Minimum direct gaps in crystals that contain titanium

This table covers 12 crystals that contain titanium. Its columns hold the minimum direct gaps, which we obtain from r2SCAN calculations in GPAW 26.7.0. Before these calculations, we relax the crystal structures with PBEsol. Unlike the other columns, the mean atomic mass is not a calculated result but follows from the formula.

| crystal | structure | mean atomic mass (u) | minimum direct gap (eV) |
|---|---|---|---|
| BaTiO3 | Amm2 | 46.6 | 3.0 |
| Sr2TiSnO6 | I4/m | 43.8 | 3.6 |
| TiO2 | fluorite | 26.6 | 2.2 |
| LaTiAlPbO6 | F-43m | 51.7 | 3.1 |
| BaSr2TiMoO8 | R3m | 45.0 | 3.1 |
| CaTi2PbO6 | P4mm | 43.9 | 3.2 |
| BaSrTi2O6 | Imm2 | 41.7 | 2.4 |
| TiC | zinc blende | 29.9 | 0.7 |
| Ca2TiSnO6 | P4/mmm | 34.3 | 3.0 |
| Sr2HfTiO6 | Amm2 | 49.8 | 3.5 |
| TiGe2SnO6 | P4mm | 40.8 | 2.9 |
| Ba2SrTi3O9 | Amm2 | 43.3 | 2.7 |

Sr2TiSnO6 has the largest minimum direct gap in the table, 3.6 eV, and TiC has the smallest minimum direct gap, 0.7 eV. The mean atomic mass and the minimum direct gap mostly go up together in this table. LaTiAlPbO6 and Sr2TiSnO6 break the tendency. The mean atomic mass is higher for LaTiAlPbO6 (51.7 u, against 43.8 u), while the minimum direct gap is smaller for LaTiAlPbO6 (3.1 eV, against 3.6 eV). Compare also Ba2SrTi3O9 and Ca2TiSnO6: the mean atomic mass is 43.3 u for Ba2SrTi3O9 and 34.3 u for Ca2TiSnO6, so Ba2SrTi3O9 has the higher mean atomic mass. The minimum direct gap, however, is smaller for Ba2SrTi3O9 (2.7 eV) than for Ca2TiSnO6 (3.0 eV).